### Crystals of space group Imm2: calculated density of states near the Fermi level and Fermi velocity

For 8 crystals of space group Imm2 we collect here the density of states near the Fermi level and Fermi velocity, obtained from calculations with r2SCAN in the unnamed code. The crystal structures had been relaxed beforehand with PBEsol. It should be kept in mind that the mean atomic mass follows from the formula alone and is not a computed result.

```
crystal,DOS within 0.2 eV of the Fermi level (states/eV per atom),mean atomic mass (u),mean Fermi velocity (×10⁵ m/s)
TaAg2W,0.9,145.13,2.9
PdPtW,0.5,161.78,5.4
Cs2NF,1.3,74.71,1.8
FeCoNi,0.8,57.82,3.2
HfMoAs2,0.2,106.07,3.3
HfTi3,0.9,80.52,3.1
NiPtMo,0.6,116.57,4.5
La3Sc,1.6,115.42,2.2
```

The density of states near the Fermi level spans a range from 0.2 states/eV per atom for HfMoAs2 to 1.6 states/eV per atom for La3Sc. There is a general tendency for the density of states near the Fermi level to be lower where the Fermi velocity is higher. The tendency breaks down for PdPtW and HfMoAs2: PdPtW has the higher Fermi velocity of the two (5.4 ×10⁵ m/s against 3.3 ×10⁵ m/s), yet its density of states near the Fermi level (0.5 states/eV per atom) is higher than that of HfMoAs2 (0.2 states/eV per atom).